Calculated band gap and volume per atom for crystals of space group P4mm that contain oxygen

For 9 crystals of space group P4mm that contain oxygen we calculated the band gap and volume per atom with LDA, using SIESTA 5.4.2, and the results are collected in the following table.

```json
[
  {"crystal": "MgTiO3", "band gap (eV)": 2.663, "volume per atom (Å³)": 11.572},
  {"crystal": "TiSnPb2O6", "band gap (eV)": 1.677, "volume per atom (Å³)": 12.776},
  {"crystal": "PbTiO3", "band gap (eV)": 1.588, "volume per atom (Å³)": 11.992},
  {"crystal": "TiGeO3", "band gap (eV)": 1.504, "volume per atom (Å³)": 11.809},
  {"crystal": "AgNbO3", "band gap (eV)": 1.310, "volume per atom (Å³)": 12.117},
  {"crystal": "CaTaNO2", "band gap (eV)": 1.116, "volume per atom (Å³)": 12.622},
  {"crystal": "SrTaNO2", "band gap (eV)": 0.638, "volume per atom (Å³)": 12.874},
  {"crystal": "BaTaNO2", "band gap (eV)": 0.612, "volume per atom (Å³)": 13.522},
  {"crystal": "ZnSn3O4", "band gap (eV)": 0.344, "volume per atom (Å³)": 16.301}
]
```

ZnSn3O4 has the largest volume per atom here, 16.301 Å³, while MgTiO3 has the smallest volume per atom, 11.572 Å³. The band gap and the volume per atom mostly move in opposite directions here. TiSnPb2O6 and TiGeO3 go against this. Although TiSnPb2O6 has the larger band gap of the two, 1.677 eV against 1.504 eV, its volume per atom is larger, 12.776 Å³ against 11.809 Å³. Not every crystal in this set is necessarily one that can be made. Calculations like these do not settle that question, and some of the entries exist only on paper.